# Mean nearest-neighbour distance, formation energy and density of crystals that contain indium

For 8 crystals that contain indium I calculated the mean nearest-neighbour distance, formation energy and density with PET-OMat-S in UPET. The results are in the table that follows. The column with the mean atomic mass comes from the formula alone.

\begin{tabular}{lrrrrr}
\hline
crystal & structure & mean nearest-neighbour distance (Å) & formation energy (eV/atom) & density (g/cm³) & mean atomic mass (u) \\
\hline
InCo6BiN2 & P4/mmm & 2.1069 & 0.0828 & 9.812 & 71 \\
InAu2PdSn4 & P2/m & 2.7886 & -0.2085 & 9.231 & 136 \\
MnAlInNi & P4mm & 2.5820 & -0.1947 & 7.349 & 64 \\
ScIn5N6 & P-4m2 & 2.1684 & -0.2446 & 6.137 & 59 \\
La3InB & Pm-3m & 2.8864 & -0.1760 & 5.944 & 108 \\
Sc4AlInFe2 & Pmmm & 2.7866 & -0.3082 & 4.982 & 54 \\
Sc2Al3InN6 & C2/m & 2.0041 & -1.0409 & 4.680 & 31 \\
CaIn & I4/mmm & 3.3063 & -0.4925 & 4.481 & 77 \\
\hline
\end{tabular}

InCo6BiN2 has the highest formation energy in the table, at 0.0828 eV/atom, and Sc2Al3InN6 the lowest formation energy, at −1.0409 eV/atom. Crystals with a higher density tend to have a higher formation energy as well, though not in every case. An example against the trend: InAu2PdSn4 has a higher density than La3InB, 9.231 g/cm³ compared with 5.944 g/cm³, and still a lower formation energy, −0.2085 eV/atom compared with −0.1760 eV/atom. Calculations of this kind cannot tell me whether every crystal here can be made, and some are known only on paper.